## Calculated surface energy, density of states near the Fermi level and mean nearest-neighbour distance of films that contain molybdenum

For 11 films that contain molybdenum, the surface energy, density of states near the Fermi level and mean nearest-neighbour distance were calculated with PBEsol using VASP, and the results are gathered in the following table.

```
crystal        crystal structure    film  surface energy (J/m²)  DOS within 0.2 eV of the Fermi level (states/eV per atom)  mean nearest-neighbour distance (Å)
TaMo(110)              CsCl type  18.1 Å                    3.0                                                       0.76                                 2.74
TaWMo(010)                  Fmm2   9.1 Å                    3.1                                                       0.80                                 2.71
Nb2WMo2(100)                C2/m  19.5 Å                    3.0                                                       0.63                                 2.68
WMo(100)                    Cmmm  11.0 Å                    3.9                                                       0.89                                 2.66
NbMo(100)                   Cmmm   4.8 Å                    3.3                                                       1.41                                 2.65
WMo2(10-10)            CdI2 type  11.5 Å                    3.4                                                       0.69                                 2.61
WMo5(100)                   C2/m  11.5 Å                    3.3                                                       0.76                                 2.61
W2Mo3(010)                  Fmmm   4.4 Å                    3.2                                                       1.08                                 2.55
WMo2Si6(010)                Immm   7.8 Å                    2.7                                                       0.53                                 2.53
AlMoB(001)                  Cmcm   4.6 Å                    3.0                                                       0.67                                 2.13
HfMoN2(11-20)              P-6m2   7.3 Å                    2.4                                                       0.55                                 2.10
```

Of all the crystals listed, WMo(100) shows the highest surface energy (3.9 J/m²), while the lowest surface energy belongs to HfMoN2(11-20) (2.4 J/m²). Looking across the table, the surface energy is mostly higher where the density of states near the Fermi level is higher, even if this does not hold for every pair of crystals. TaWMo(010) runs against this tendency: its density of states near the Fermi level of 0.80 states/eV per atom is higher than that of WMo2(10-10) (0.69 states/eV per atom), yet its surface energy, 3.1 J/m², is lower than the 3.4 J/m² found for WMo2(10-10).